For 10 crystals of space group I4/mmm that contain phosphorus, the table gives the lattice parameter a and density of states near the Fermi level. These are calculated values, obtained with PBE in CP2K. We include the mean atomic mass for reference. It comes from the chemical formula, not from the calculations.

| crystal | mean atomic mass (u) | a (Å) | DOS within 0.2 eV of the Fermi level (states/eV per atom) |
|---|---|---|---|
| LiCu2P2 | 39.2 | 3.92 | 0.2 |
| CaNi2P2 | 43.9 | 3.94 | 0.5 |
| ScCu2PS2 | 44.5 | 3.75 | 0.8 |
| YCu2PS2 | 51.8 | 3.91 | 0.9 |
| LiCd2P2 | 58.7 | 4.32 | 0.4 |
| CaRu2P2 | 60.8 | 4.08 | 0.3 |
| LaFe2P2 | 62.5 | 3.82 | 0.7 |
| CaPd2P2 | 63.0 | 4.21 | 0.4 |
| Ga3Sb2P | 80.6 | 3.86 | 0.5 |
| Bi4P | 173.4 | 3.70 | 0.6 |

The lattice parameter a ranges from 3.70 Å for Bi4P up to 4.32 Å for LiCd2P2. As a rule of thumb, a higher density of states near the Fermi level goes with a smaller lattice parameter a in this table, with some exceptions. One exception: YCu2PS2 has a higher density of states near the Fermi level than Bi4P (0.9 states/eV per atom against 0.6 states/eV per atom), while its lattice parameter a is larger (3.91 Å against 3.70 Å).